Comparison of crystals of space group R3m that contain nitrogen by lattice parameter a, band gap and formation energy

The lattice parameter a, band gap and formation energy of 8 crystals of space group R3m that contain nitrogen follow, all computed in VASP with MS2.

| crystal | a (Å) | band gap (eV) | formation energy (eV/atom) |
|---|---|---|---|
| GaInN2 | 3.347 | 0.19 | −0.1737 |
| YGaN2 | 3.461 | 1.15 | −0.8475 |
| ScAl2Ga2N5 | 3.180 | 2.66 | −1.1103 |
| GaInAsN | 3.640 | 0.00 | 0.2113 |
| ScInN2 | 3.510 | 1.20 | −0.8095 |
| InAlN2 | 3.295 | 0.86 | −0.6323 |
| AlGaAsN | 3.593 | 0.00 | −0.2874 |
| GaAlN2 | 3.125 | 2.93 | −1.0581 |

The lattice parameter a is largest for GaInAsN, at 3.640 Å, and smallest for GaAlN2, at 3.125 Å. As a rule, where the lattice parameter a is larger, the band gap is smaller. Not every pair follows the rule. The lattice parameter a of ScInN2 is larger than that of GaInN2, 3.510 Å against 3.347 Å, yet its band gap, 1.20 eV, is larger than that of GaInN2, 0.19 eV. Splitting the table gives a mean lattice parameter a of 3.298 Å for the 4 crystals that contain aluminium and 3.490 Å for the rest.